**Computed values of formation energy and mean nearest-neighbour distance for crystals that contain scandium**

Calculations with SevenNet-l3i5+D3(BJ) in SevenNet 0.13.0 were carried out for 13 crystals that contain scandium. The table gives the resulting formation energy and mean nearest-neighbour distance. The mean atomic mass listed in the table is not a calculated result. It follows directly from the chemical formula.

| crystal | structure | formation energy (eV/atom) | mean atomic mass (u) | mean nearest-neighbour distance (Å) |
|---|---|---|---|---|
| ScInTe3 | Cm | -0.7196 | 108.5 | 2.89 |
| Sc2InN3 | I4/mmm | -1.3419 | 41.1 | 2.22 |
| ScAl3N4 | P3m1 | -1.5264 | 22.7 | 1.91 |
| ScAl3N4 | Cm | -1.5298 | 22.7 | 1.90 |
| ScAlN2 | P3m1 | -1.5579 | 25.0 | 1.93 |
| ScInCu2O4 | C2/m | -1.7544 | 43.9 | 1.92 |
| ScInCu2O4 | P-3m1 | -1.7572 | 43.9 | 1.92 |
| YSc4N5 | Immm | -2.0291 | 33.9 | 2.23 |
| ScGaIn2O6 | P-3m1 | -2.1732 | 44.0 | 2.05 |
| ScBiO3 | Pnma | -2.4626 | 60.4 | 2.15 |
| Sc2AlGaO6 | P-6m2 | -3.0552 | 28.3 | 1.94 |
| YSc2TiO6 | R32 | -3.2441 | 32.3 | 2.01 |
| LaScAl2O6 | I-42m | -3.2941 | 33.4 | 1.98 |

For these crystals, knowing the mean nearest-neighbour distance gives little indication of the formation energy. The highest formation energy in the table belongs to ScInTe3, at -0.7196 eV/atom. The lowest belongs to LaScAl2O6, at -3.2941 eV/atom.